### Data on maximum shift of a host atom and outward shift of the neighbours for palladium vacancies

Listed below are 7 palladium vacancies with their maximum shift of a host atom and outward shift of the neighbours, all calculated with PBE in CP2K.

| crystal | crystal structure | defect | max. shift of a host atom (Å) | mean outward shift of neighbours (Å) |
|---|---|---|---|---|
| PdAs2 | Pa-3 | Pd vacancy, cell of 23 atoms | 0.14 | -0.122 |
| BaPd2 | cubic Laves | Pd vacancy, cell of 23 atoms | 0.08 | 0.054 |
| CoPdO2 | R-3m | Pd vacancy, cell of 27 atoms | 0.03 | 0.026 |
| PdPtS4 | – | Pd vacancy, sheet, cell of 35 atoms | 0.63 | -0.157 |
| SrPd2 | cubic Laves | Pd vacancy, cell of 23 atoms | 0.04 | 0.018 |
| PdIrGe | P4/nmm | Pd vacancy, cell of 23 atoms | 0.23 | -0.233 |
| NiPdGe | P4/nmm | Pd vacancy, cell of 23 atoms | 0.10 | -0.017 |

In general, a larger outward shift of the neighbours goes with a smaller maximum shift of a host atom in this table. The Pd vacancy in BaPd2 and the Pd vacancy in CoPdO2 run against this tendency: the Pd vacancy in BaPd2 has the larger outward shift of the neighbours of the two (0.054 Å against 0.026 Å), yet its maximum shift of a host atom is larger (0.08 Å against 0.03 Å). At 0.63 Å, the maximum shift of a host atom of the Pd vacancy in PdPtS4 is the largest listed. The Pd vacancy in CoPdO2 sits at the other end with 0.03 Å.